**Sheets that contain selenium compared by energy above the bulk, mean nearest-neighbour distance, layer spacing and minimum direct gap**

The table below lists the energy above the bulk, mean nearest-neighbour distance, layer spacing and minimum direct gap of 9 sheets that contain selenium, calculated with optB88-vdW in CP2K.

```
crystal        form  energy above the bulk (J/m²)  mean nearest-neighbour distance (Å)  layer spacing (Å)  minimum direct gap (eV)
BiSbTe2Se  2 layers                          0.36                               3.0746            10.2956                    0.576
Hf3Se5S    2 layers                          0.38                               2.6251             6.2115                    1.427
HfSeS      2 layers                          0.42                               2.5875             6.0511                    0.832
WSe2       3 layers                          0.41                               2.5615             6.6757                    1.459
WMoSe4     2 layers                          0.42                               2.5595             6.6676                    1.349
PtSeS      4 layers                          0.57                               2.4747             5.3755                    0.825
Mo2SeS3    2 layers                          0.42                               2.4514             6.2564                    1.537
W2SeS3     3 layers                          0.49                               2.4426             6.3470                    1.033
Al2SeS     2 layers                          0.34                               2.4012             8.0618                    2.601
```

The layer spacing and the energy above the bulk largely move against each other, and a lower energy above the bulk is found mostly among the crystals whose layer spacing is larger. Not every pair follows it, however. For WMoSe4 the layer spacing is 6.6676 Å and for Hf3Se5S it is 6.2115 Å, so WMoSe4 has the larger layer spacing, but its energy above the bulk of 0.42 J/m² is higher than the 0.38 J/m² found for Hf3Se5S. The same pattern is broken again by W2SeS3 and HfSeS. Here W2SeS3 shows the larger layer spacing (6.3470 Å, while HfSeS has 6.0511 Å), and still the energy above the bulk of W2SeS3, 0.49 J/m², is higher than the 0.42 J/m² of HfSeS.